Table of distance to the site's neighbours and change in volume per atom: point defects in crystals that contain indium

The distance to the site's neighbours and change in volume per atom below were calculated for 15 point defects in crystals that contain indium with GFN1-xTB, using tblite 0.8.0.

| crystal | crystal structure | defect | mean distance to neighbours (Å) | change in volume (%) |
|---|---|---|---|---|
| InP | zinc blende | Y-doped, cell of 32 atoms | 2.5318 | -2.44 |
| Al5InP6 | Cm | Sn-doped, cell of 24 atoms | 2.6399 | -0.92 |
| GaInAsP | P3m1 | Zn-doped, cell of 32 atoms | 2.4902 | -0.87 |
| In4AsP3 | R3m | Sn-doped, cell of 32 atoms | 2.5360 | -0.43 |
| In5As4P | Cm | 6.67% Zn | 2.5319 | -0.35 |
| Al5In2P7 | R3m | Si-doped, cell of 42 atoms | 2.3288 | -0.29 |
| In5As2P3 | Imm2 | Sn-doped, cell of 30 atoms | 2.5576 | -0.27 |
| AlInP2 | R3m | Zn-doped, cell of 52 atoms | 2.5258 | -0.12 |
| AlGa2In2P5 | I-4m2 | As-doped, cell of 50 atoms | 2.6146 | 0.16 |
| Al4In3As3P4 | R3m | Se-doped, cell of 42 atoms | 2.4855 | 0.73 |
| AlGa2In3As6 | P3m1 | Te-doped, cell of 36 atoms | 2.6443 | 1.00 |
| AlIn3P4 | R3m | Zn-doped, cell of 32 atoms | 2.5691 | 1.16 |
| Al2InP3 | P3m1 | Zn-doped, cell of 24 atoms | 2.5590 | 1.19 |
| Al4InAs2P3 | R3m | Se-doped, cell of 30 atoms | 2.5208 | 1.59 |
| Al2InAsP2 | P3m1 | 25% Se | 2.5873 | 4.61 |

Change in volume per atom ranges from -2.44 % for Y-doped InP to 4.61 % for Al2InAsP2 with 25% Se. No clear link between distance to the site's neighbours and change in volume per atom appears here.

The distance to the site's neighbours of Y-doped InP (2.5318 Å) is close to that of Se-doped Al4InAs2P3 (2.5208 Å). Their changes in volume per atom, -2.44 % and 1.59 %, are not. Averaged over the 10 crystals that contain aluminium, the change in volume per atom is 0.91 %. Over the remaining crystals it is -0.87 %.